**Crystals of two elements compared by mean nearest-neighbour distance, elastic constant C44 and entropy at 298 K**

For 17 crystals of two elements, the mean nearest-neighbour distance, elastic constant C44 and entropy at 298 K given here were computed with PBEsol, using Quantum ESPRESSO.

\begin{tabular}{lrrrr}
\hline
crystal & structure & mean nearest-neighbour distance (Å) & C44 (GPa) & entropy at 298 K (J/(K·mol of atoms)) \\
\hline
BaPd5 & P6/mmm & 2.76 & 59.73 & 41.1 \\
HfAu2 & I4/mmm & 2.87 & 71.60 & 43.8 \\
MgAg & CsCl type & 2.84 & 56.09 & 37.8 \\
CuIr & WC type & 2.63 & 63.11 & 36.1 \\
Zr3Au & Pm-3n & 2.80 & 47.34 & 39.2 \\
BAs & zinc blende & 2.07 & 148.97 & 15.8 \\
TaW2 & I4/mmm & 2.74 & 124.24 & 32.9 \\
NiCu3 & Cu3Au type & 2.50 & 98.41 & 29.5 \\
Pd3Sn & Cu3Au type & 2.81 & 82.95 & 37.8 \\
InP & rock salt & 2.73 & 28.04 & 36.9 \\
Rh2P & antifluorite & 2.38 & 55.39 & 25.7 \\
InAg3 & Cu3Au type & 2.93 & 46.06 & 44.7 \\
TaAl3 & I4/mmm & 2.73 & 110.26 & 24.0 \\
Hf3Ge & Pm-3n & 2.77 & 32.52 & 42.9 \\
Al2Cu & antifluorite & 2.48 & 66.77 & 25.3 \\
CdO & P4\_2/mnm & 2.16 & 13.91 & 29.8 \\
Nb3Ir & Pm-3n & 2.63 & 82.93 & 33.4 \\
\hline
\end{tabular}

Crystals with a larger mean nearest-neighbour distance tend to have a higher entropy at 298 K as well, though the trend is not strict. Compare TaAl3 with CdO. The former has the larger mean nearest-neighbour distance, 2.73 Å against 2.16 Å, but its entropy at 298 K is lower, 24.0 J/(K·mol of atoms) against 29.8 J/(K·mol of atoms).